## Calculated elastic constant C12, elastic constant C11 and formation energy for crystals of space group I-43m

For 11 crystals of space group I-43m, the elastic constant C12, elastic constant C11 and formation energy were calculated with PBEsol in VASP. The results are listed in the table below.

```
crystal   C12 (GPa)  C11 (GPa)  formation energy (eV/atom)
Na3SbTe4         16       24.9                     -0.4814
Na3BiSe4         16       32.0                     -0.6103
Na3AsS4          15       49.5                     -0.7711
Na3SbSe4         15       36.5                     -0.7043
Na3PSe4          15       40.8                     -0.7403
Na3AsSe4         15       38.5                     -0.6764
Na3VSe4          15       43.5                     -0.8652
Na3SbS4          14       46.4                     -0.7750
Na3PS4           14       50.8                     -0.9027
K3SbTe4           7       24.6                     -0.6193
K3SbS4            6       39.7                     -0.8891
```

As a rule, a higher elastic constant C11 goes with a lower formation energy, though not in every case. Compare Na3AsS4 (elastic constant C11 49.5 GPa, formation energy -0.7711 eV/atom) with K3SbS4 (elastic constant C11 39.7 GPa, formation energy -0.8891 eV/atom). The elastic constant C11 is higher for Na3AsS4, but the formation energy is higher, contrary to the tendency.